Table of net spin moment per atom and surface energy for films with (001) faces

The net spin moment per atom and surface energy in this table belong to 7 films with (001) faces and result from calculations with r2SCAN in the unnamed code.

| crystal | crystal structure | film | net moment per atom (μB) | surface energy (J/m²) |
|---|---|---|---|---|
| Zn2CuAs2O8(001) | P-1 | 18.8 Å | 0.077 | 0.38 |
| FeNi(001) | Pmma | 4.3 Å | 1.905 | 2.08 |
| Ni(001) | fcc | 21.1 Å | 0.748 | 2.55 |
| SrCoGe2O6(001) | C2/c | 5.3 Å | 0.300 | 1.09 |
| CuWO4(001) | P2/c | 10.0 Å | 0.167 | 0.98 |
| Co3Ni2Pt(001) | I4_1/amd | 21.0 Å | 1.293 | 2.56 |
| Nb2Cu3O8(001) | P-1 | 11.5 Å | 0.231 | 1.01 |

The net spin moment per atom ranges from 0.077 μB for Zn2CuAs2O8(001) up to 1.905 μB for FeNi(001). As the net spin moment per atom rises, the surface energy tends to rise too.

The tendency breaks for FeNi(001) and Ni(001). With 1.905 μB against 0.748 μB, the net spin moment per atom of FeNi(001) is larger, yet its surface energy (2.08 J/m²) is lower than that of Ni(001) (2.55 J/m²). Averaged over the 4 crystals that contain oxygen, the net spin moment per atom comes to 0.194 μB. The other crystals give a mean of 1.315 μB.